For 13 films that contain iridium we calculated the density of states near the Fermi level and work function with PBEsol, using CP2K. The results are collected in the table below. The structures were not relaxed in this step but had already been optimised with r2SCAN.

| crystal | crystal structure | film | DOS within 0.2 eV of the Fermi level (states/eV per atom) | work function (eV) |
|---|---|---|---|---|
| PdIrGe2(010) | Pmc2_1 | 18.6 Å | 0.219 | 4.462 |
| IrRuSi2(110) | P4/mmm | 19.0 Å | 0.404 | 5.083 |
| NiIrSi4(11-20) | R-3m | 7.8 Å | 0.404 | 5.120 |
| Al3Ir(11-20) | R-3m | 8.6 Å | 0.461 | 4.317 |
| BaIr2B2(101) | I4/mmm | 7.4 Å | 0.491 | 4.305 |
| Al4CoIr2(0001) | R-3m | 19.9 Å | 0.520 | 4.583 |
| Ba2IrO4(001) | I4/mmm | 13.2 Å | 0.539 | 2.075 |
| Al5Co2NiIr2(110) | P2/m | 7.9 Å | 0.604 | 4.573 |
| CoIrSiGe(001) | P2_1 | 14.1 Å | 0.647 | 4.950 |
| NiIrSi2(100) | Pmn2_1 | 3.4 Å | 0.698 | 4.610 |
| Ti3In3Ir2(10-10) | P-62m | 6.3 Å | 0.828 | 4.412 |
| Ti2NiIrSi2(100) | Pmn2_1 | 5.6 Å | 1.049 | 4.619 |
| Zr2Ir(101) | I4/mcm | 10.6 Å | 1.078 | 3.866 |

The highest density of states near the Fermi level in the table is that of Zr2Ir(101) (1.078 states/eV per atom), and the lowest is that of PdIrGe2(010) (0.219 states/eV per atom). The density of states near the Fermi level gives no useful indication of the work function for the crystals listed here.